# Calculation results for crystals that contain silver, volumes per atom

This table holds calculated volumes per atom for 15 crystals that contain silver. The method was LDA, run in SIESTA 5.4.2. The mean atomic mass comes from the formula alone. No calculation is needed for it.

| crystal | structure | mean atomic mass (u) | volume per atom (Å³) |
|---|---|---|---|
| AgIr3 | Cu3Au type | 171 | 14.3 |
| Cu3Ag3Au2 | P4mm | 114 | 14.3 |
| Ag4Rh | I4/m | 107 | 15.5 |
| AgPd3 | Cu3Au type | 107 | 14.5 |
| NiAg5Sn2 | Pmm2 | 104 | 16.6 |
| In2Ni3Ag3Sb2 | Pmm2 | 97 | 18.4 |
| HfAg4Se2S2 | P-42_1m | 92 | 22.7 |
| GaAgSe2 | I-42d | 84 | 23.9 |
| FeAg | CsCl type | 82 | 13.9 |
| CrAgP2Se6 | C2 | 70 | 22.0 |
| AlAg | P4/mmm | 67 | 15.7 |
| AgBiF4 | Pmn2_1 | 65 | 13.4 |
| LiAg | I4_1/amd | 57 | 14.7 |
| LiZnAgS2 | I-4m2 | 49 | 16.2 |
| RbY2AgF8 | P2_1/m | 44 | 14.7 |

The volume per atom is largest for GaAgSe2 and smallest for AgBiF4. The values are 23.9 Å³ and 13.4 Å³. No clear trend links the volume per atom to the mean atomic mass in these crystals. The crystals that contain selenium number 3. They have a mean volume per atom of 22.9 Å³. For the rest it is 15.2 Å³.